The table lists entropy at 298 K and transverse speed of sound for 12 crystals of space group Cm. All values were calculated with PET-OMAD-S in UPET 0.3.1.

| crystal | entropy at 298 K (J/(K·mol of atoms)) | transverse speed of sound (km/s) |
|---|---|---|
| Cd3HgS4 | 38.68 | 1.7 |
| Ba2Mg4Bi3As | 42.05 | 2.0 |
| Cd4TeSe3 | 44.74 | 1.6 |
| Cs3RbPd2C4 | 38.73 | 1.6 |
| Ba2Mg4SbAs3 | 36.37 | 2.6 |
| Ba2Mg4BiAs3 | 37.54 | 2.4 |
| MgZnO2 | 19.25 | 3.1 |
| MgCdTe2 | 43.72 | 1.6 |
| ZnCd3Se4 | 42.05 | 1.7 |
| Ba2Mg4Sb3As | 38.67 | 2.4 |
| Mg4Te3Se | 38.21 | 1.8 |
| MgZn3Se4 | 36.33 | 2.2 |

Mostly, the transverse speed of sound is lower in crystals whose entropy at 298 K is higher. The tendency does not always hold. For Ba2Mg4Bi3As, the entropy at 298 K is higher than for Cd3HgS4 (42.05 J/(K·mol of atoms) against 38.68 J/(K·mol of atoms)), and still its transverse speed of sound is higher (2.0 km/s against 1.7 km/s).

Split the table into the 4 crystals that contain cadmium and the rest. The mean transverse speed of sound is 1.6 km/s in the first group and 2.3 km/s in the second. The entropy at 298 K of Cd3HgS4 (38.68 J/(K·mol of atoms)) hardly differs from that of Ba2Mg4Sb3As (38.67 J/(K·mol of atoms)). Their transverse speed of sound, at 1.7 km/s and 2.4 km/s, differs a good deal.